Films with (10-10) faces compared by surface energy, band gap and mean nearest-neighbour distance

Using PW91 in SIESTA, we obtained the surface energy, band gap and mean nearest-neighbour distance of 7 films with (10-10) faces. The table shows them.

| crystal | crystal structure | film | surface energy (J/m²) | band gap (eV) | mean nearest-neighbour distance (Å) |
|---|---|---|---|---|---|
| KAgBr2(10-10) | P-3m1 | 7.3 Å | 0.1 | 2.517 | 2.9659 |
| Rb2SnF6(10-10) | P-3m1 | 10.7 Å | 0.2 | 4.866 | 2.2251 |
| BaNaP(10-10) | P-62m | 6.8 Å | 0.7 | 0.640 | 3.0236 |
| LiAg(10-10) | NiAs type | 10.2 Å | 0.8 | 0.000 | 2.7214 |
| ZnO(10-10) | wurtzite | 5.7 Å | 1.0 | 1.541 | 1.9091 |
| CuRhO2(10-10) | R-3m | 3.6 Å | 1.2 | 0.000 | 1.8521 |
| HfSi(10-10) | NiAs type | 12.8 Å | 1.4 | 0.000 | 2.6863 |

Surface energy and band gap mostly run in opposite directions. A higher surface energy usually comes with a smaller band gap. Rb2SnF6(10-10) and KAgBr2(10-10) go against this trend. The surface energy of Rb2SnF6(10-10) is higher (0.2 J/m² against 0.1 J/m²). Yet its band gap is larger: 4.866 eV against 2.517 eV.